# Computed mean nearest-neighbour distance, electron affinity, surface energy and band gap of films that contain selenium

This table holds the mean nearest-neighbour distance, electron affinity, surface energy and band gap that I calculated for 16 films that contain selenium. The calculations were done with PBE in GPAW.

```
crystal            crystal structure    film  mean nearest-neighbour distance (Å)  electron affinity (eV)  surface energy (J/m²)  band gap (eV)
MgZnSe2(10-10)                P6_3mc   3.6 Å                               2.4257                    3.51                    0.3          2.451
ZnCdSe2(11-20)                  P3m1   4.2 Å                               2.4523                    3.63                    0.2          2.357
Zn4SeS3(010)                      Cm   5.9 Å                               2.3159                    3.67                    0.4          2.278
Zn3Te2Se(11-20)                 P3m1   6.4 Å                               2.5290                    3.63                    0.3          1.768
Cd2SeS(11-20)                   P3m1   8.6 Å                               2.5393                    4.31                    0.3          1.670
ZnHgSeS(11-20)                  P3m1   6.2 Å                               2.3872                    4.27                    0.2          1.628
Cd3SeS2(11-20)                  P3m1   6.4 Å                               2.5257                    4.19                    0.3          1.626
CdHgTeSe(11-20)                  R3m   4.6 Å                               2.6634                    3.83                    0.1          1.571
AlGaSe3(010)                      Cc   6.8 Å                               2.4099                    4.15                    0.1          1.537
ZnCd2TeSe2(11-20)               P3m1   6.6 Å                               2.5646                    4.03                    0.3          1.491
LiGaSe2(11-20)                   R3m   8.1 Å                               2.3878                    4.40                    0.2          1.350
InAgSe2(110)                   I-42d   8.8 Å                               2.5879                    4.60                    0.3          1.006
PbSe(110)                  rock salt  17.6 Å                               2.9203                    3.86                    0.3          0.798
Pb2SeS(110)                   P4/mmm   9.2 Å                               2.9427                    3.70                    0.2          0.726
Na3AsSe4(100)                P-42_1c  18.6 Å                               2.6009                    4.79                    0.2          0.712
InCuSeS(010)                      Cc   8.1 Å                               2.3641                    4.41                    0.3          0.653
```

The largest value of electron affinity in this set, 4.79 eV, is that of Na3AsSe4(100). The smallest, 3.51 eV, is that of MgZnSe2(10-10). Sorting by electron affinity shows a tendency: the crystals with a larger electron affinity mostly have a smaller band gap.

An exception is Cd2SeS(11-20): its electron affinity (4.31 eV) is larger than that of Pb2SeS(110) (3.70 eV), yet its band gap (1.670 eV) is larger than that of Pb2SeS(110) (0.726 eV). Averaged over the 6 crystals that contain zinc, the electron affinity is 3.79 eV, against 4.22 eV for the remaining ones.